### Maximum zone-centre phonon frequency without LO shift, minimum optical phonon frequency and density of crystals of three elements

The following table gives calculated maximum zone-centre phonon frequency without LO shift, minimum optical phonon frequency and density for 14 crystals of three elements. The calculations used SevenNet-l3i5 and were carried out with SevenNet.

| crystal | structure | max. phonon at Γ, no LO shift (cm⁻¹) | min. optical phonon at Γ (cm⁻¹) | density (g/cm³) |
|---|---|---|---|---|
| Tl6Br5Cl | C2/m | 83.86 | −33.2 | 7.01 |
| AgBiS2 | R-3m | 238.71 | 48.6 | 6.98 |
| MnFeNi6 | P4/mmm | 281.86 | 126.6 | 8.68 |
| Lu3InN | Pm-3m | 322.36 | 80.0 | 10.55 |
| Al5Cu3Ru2 | P4/mmm | 410.01 | 59.5 | 6.55 |
| YTaS4 | C2/c | 413.08 | 70.1 | 5.00 |
| Zr4HfN5 | C2/m | 484.95 | 108.9 | 8.38 |
| BeAu4O6 | R-3m | 548.06 | −206.4 | 8.74 |
| YAgO2 | R-3m | 568.70 | 86.4 | 5.56 |
| Hf2CO | R-3m | 619.93 | 107.4 | 12.79 |
| CoPtB2 | Amm2 | 682.64 | −167.5 | 12.02 |
| WMoN2 | P-6 | 684.80 | −123.2 | 11.67 |
| LiSmO2 | P6_3/mmc | 910.64 | 17.5 | 4.73 |
| NbBO4 | I4_1/amd | 919.12 | 141.9 | 5.03 |

In this table, the density and the maximum zone-centre phonon frequency without LO shift show no clear relation. Where a phonon frequency in the table is negative, it should be read as an imaginary frequency. This indicates that the structure is unstable in the form considered.